## Calculated maximum zone-centre phonon frequency without LO shift, shear modulus and longitudinal speed of sound of crystals that contain indium

The table lists 13 crystals that contain indium with their maximum zone-centre phonon frequency without LO shift, shear modulus and longitudinal speed of sound. All values come from r2SCAN calculations run in the unnamed plane-wave code.

```
crystal      structure  max. phonon at Γ, no LO shift (cm⁻¹)  shear modulus (GPa)  longitudinal speed of sound (km/s)
In2TeSe         P4/mmm                                   135                 23.4                                3.54
InPd         CsCl type                                   140                 34.1                                4.11
PaInRu2        Heusler                                   159                 37.2                                4.34
InCuTe2          I-42d                                   170                 21.9                                3.63
MnGaInTe4          I-4                                   205                 15.8                                3.06
YSc2InAs4       I4/mmm                                   231                 47.6                                5.18
MgGaInTe4          I-4                                   250                 15.7                                3.11
AlGa2In3Sb6       C222                                   300                 27.2                                3.97
Al2GaInSb4       P-4m2                                   328                 29.9                                4.32
AlGa2In3As6       P3m1                                   360                 34.7                                4.60
GaInN2            P3m1                                   663                 74.7                                6.29
ScGa2InO6        P-3m1                                   687                 87.4                                7.37
AlGaIn2O6        P-6m2                                   739                 90.4                                7.18
```

AlGaIn2O6 has the highest maximum zone-centre phonon frequency without LO shift here, 739 cm⁻¹. In2TeSe has the lowest, 135 cm⁻¹. Put the maximum zone-centre phonon frequency without LO shift next to the longitudinal speed of sound. Where the maximum zone-centre phonon frequency without LO shift is higher, the longitudinal speed of sound is mostly higher as well.

Not every pair follows this. For MgGaInTe4, the maximum zone-centre phonon frequency without LO shift is 250 cm⁻¹, above the 140 cm⁻¹ of InPd. But the longitudinal speed of sound of MgGaInTe4 is 3.11 km/s, which is lower than the 4.11 km/s of InPd. 8 of the crystals contain gallium. Their average maximum zone-centre phonon frequency without LO shift comes to 442 cm⁻¹. The other crystals average 167 cm⁻¹.